### The density, formation energy, mean nearest-neighbour distance and maximum zone-centre phonon frequency without LO shift of crystals that contain rubidium as calculated

I used MACE with MACE-MPA-0 to calculate the density, formation energy, mean nearest-neighbour distance and maximum zone-centre phonon frequency without LO shift of 12 crystals that contain rubidium. The table collects the results.

| crystal | structure | density (g/cm³) | formation energy (eV/atom) | mean nearest-neighbour distance (Å) | max. phonon at Γ, no LO shift (cm⁻¹) |
|---|---|---|---|---|---|
| RbMgHBr2 | Pmmm | 3.57 | -1.250 | 2.5947 | 1025.21 |
| Rb5Sr2As3 | I4/mmm | 3.48 | -0.534 | 3.4736 | 125.40 |
| RbScNb2O6 | I-42m | 5.35 | -2.568 | 2.1452 | 633.66 |
| Rb5AuSb2 | R-3m | 4.34 | -0.437 | 3.3405 | 164.71 |
| RbScCdN2 | P-4m2 | 4.09 | -0.363 | 2.4223 | 473.14 |
| RbInSe | Cmcm | 4.66 | -0.490 | 3.3139 | 119.04 |
| RbCa4AsO3 | P-6m2 | 2.73 | -1.969 | 2.3998 | 475.62 |
| Rb2Ca2SbAs | P4mm | 3.31 | -0.829 | 3.2314 | 188.62 |
| RbNbNCl | P-6m2 | 5.24 | -0.417 | 2.4803 | 582.15 |
| RbCl | rock salt | 2.71 | -2.045 | 3.3326 | 98.32 |
| RbInS2 | I4/mcm | 3.80 | -0.912 | 2.7574 | 315.00 |
| RbLaSi2O6 | P4/mmm | 5.94 | -2.639 | 2.0041 | 731.48 |

In this table the largest mean nearest-neighbour distance belongs to Rb5Sr2As3, with 3.4736 Å, and the smallest mean nearest-neighbour distance to RbLaSi2O6, with 2.0041 Å. Where the mean nearest-neighbour distance is larger, the maximum zone-centre phonon frequency without LO shift tends to be lower. The tendency does not hold for RbMgHBr2 and RbCa4AsO3. The mean nearest-neighbour distance of RbMgHBr2 is larger (2.5947 Å against 2.3998 Å), but its maximum zone-centre phonon frequency without LO shift (1025.21 cm⁻¹) is higher than that of RbCa4AsO3 (475.62 cm⁻¹).